**Computed estimated Vickers hardness and formation energy for crystals that contain indium**

The table lists the estimated Vickers hardness and formation energy of 10 crystals that contain indium, calculated with MACE-MPA-0 in MACE.

| crystal | estimated Vickers hardness (GPa) | formation energy (eV/atom) |
|---|---|---|
| AlGa2InSb4 (Pmm2) | 3.5 | −0.15 |
| AlGa3InAs5 (C2) | 4.2 | −0.34 |
| Ga3InSbAs2P (Pm) | 3.9 | −0.22 |
| Ga2In3P5 (Imm2) | 5.1 | −0.30 |
| Ga3InN4 (Cm) | 12.7 | −0.35 |
| GaIn3SbP3 (Amm2) | 4.0 | −0.22 |
| Al2In2SbAs3 (Amm2) | 3.7 | −0.28 |
| Al2In2SbAs2P (Pmm2) | 4.1 | −0.30 |
| Al3GaInAs3P2 (Cm) | 5.3 | −0.44 |
| Al2In4B2SbAs7 (Amm2) | 3.4 | −0.05 |

Across the table, a higher estimated Vickers hardness generally occurs with a lower formation energy. Compared with Al2In2SbAs3, GaIn3SbP3 has a higher estimated Vickers hardness (4.0 GPa versus 3.7 GPa) and yet a higher formation energy (−0.22 eV/atom versus −0.28 eV/atom).

Averaged over the 6 crystals that contain antimony, the estimated Vickers hardness is 3.8 GPa, against 6.8 GPa for the rest. Ga3InN4 has the highest estimated Vickers hardness (12.7 GPa) and Al2In4B2SbAs7 the lowest estimated Vickers hardness (3.4 GPa).